**Work function, density of states near the Fermi level, maximum atomic spin moment and mean nearest-neighbour distance of films that contain palladium**

In the table below, 7 films that contain palladium are listed together with their work function, density of states near the Fermi level, maximum atomic spin moment and mean nearest-neighbour distance, which were calculated with PBEsol using VASP.

| crystal | crystal structure | film | work function (eV) | DOS within 0.2 eV of the Fermi level (states/eV per atom) | max. spin moment of an atom (μB) | mean nearest-neighbour distance (Å) |
|---|---|---|---|---|---|---|
| CoNi2Pd(001) | – | 9 Å, Co at the surface | 4.82 | 1.54 | 1.9 | 2.38 |
| FeNi2Pd(100) | I4/mmm | 3.6 Å | 4.87 | 1.19 | 3.0 | 2.43 |
| FeCoPd(0001) | – | 12 Å, Pd at the surface | 4.98 | 0.89 | 2.6 | 2.45 |
| Co2PdRh(001) | – | 9 Å, Rh at the surface | 4.87 | 1.28 | 1.9 | 2.48 |
| Ni2PdPt(001) | – | 9 Å, Pt at the surface | 5.51 | 1.51 | 0.8 | 2.50 |
| Ni2Pd3(111) | – | 11 Å, Ni at the surface | 4.94 | 1.89 | 0.9 | 2.57 |
| Ni2Au5Pd3(001) | – | 12 Å, Ni at the surface | 5.26 | 1.13 | 0.7 | 2.67 |

For most entries, a larger mean nearest-neighbour distance is accompanied by a smaller maximum atomic spin moment. FeCoPd(0001) and CoNi2Pd(001) run against this tendency. Although FeCoPd(0001) has the larger mean nearest-neighbour distance (2.45 Å, compared with 2.38 Å for CoNi2Pd(001)), its maximum atomic spin moment of 2.6 μB is larger than the 1.9 μB of CoNi2Pd(001).